Calculations with SevenNet-0 in SevenNet gave the transverse speed of sound, formation energy and elastic constant C13 of 11 crystals that contain zinc, which are listed here.

| crystal | transverse speed of sound (km/s) | formation energy (eV/atom) | C13 (GPa) |
|---|---|---|---|
| ZnAl3FeNi3 (P4mm) | 2.761 | −0.503 | 156.07 |
| Zn4SiSnO8 (I-4) | 2.514 | −1.723 | 98.54 |
| Mg2Zn3O5 (R3m) | 3.052 | −1.941 | 77.28 |
| Zn2SeS (R-3m) | 2.296 | −0.452 | 53.08 |
| Zn2TeSe (P4/mmm) | 2.035 | −0.285 | 46.35 |
| ZnTe (wurtzite) | 1.688 | −0.493 | 28.11 |
| ZnCd4Te4Se (R3m) | 1.373 | −0.502 | 27.01 |
| TiZnO3 (R-3c) | 4.075 | −2.364 | 129.97 |
| MgZnCd2O4 (P-4m2) | 2.303 | −1.526 | 98.66 |
| Zn3Te2Se (I-4m2) | 1.773 | −0.555 | 39.40 |
| HfZn2SiO6 (R3) | 3.658 | −2.356 | 149.52 |

In most cases, a higher elastic constant C13 goes with a higher transverse speed of sound. The tendency does not hold for ZnAl3FeNi3 and TiZnO3. The elastic constant C13 of ZnAl3FeNi3 is higher, 156.07 GPa against 129.97 GPa, but its transverse speed of sound, 2.761 km/s, is lower than that of TiZnO3, 4.075 km/s. One more deviation occurs between MgZnCd2O4 and Mg2Zn3O5. Despite the higher elastic constant C13 of MgZnCd2O4 (98.66 GPa, compared with 77.28 GPa for Mg2Zn3O5), its transverse speed of sound is lower: 2.303 km/s against 3.052 km/s. The highest elastic constant C13 in the table belongs to ZnAl3FeNi3, at 156.07 GPa. The lowest elastic constant C13 belongs to ZnCd4Te4Se, at 27.01 GPa.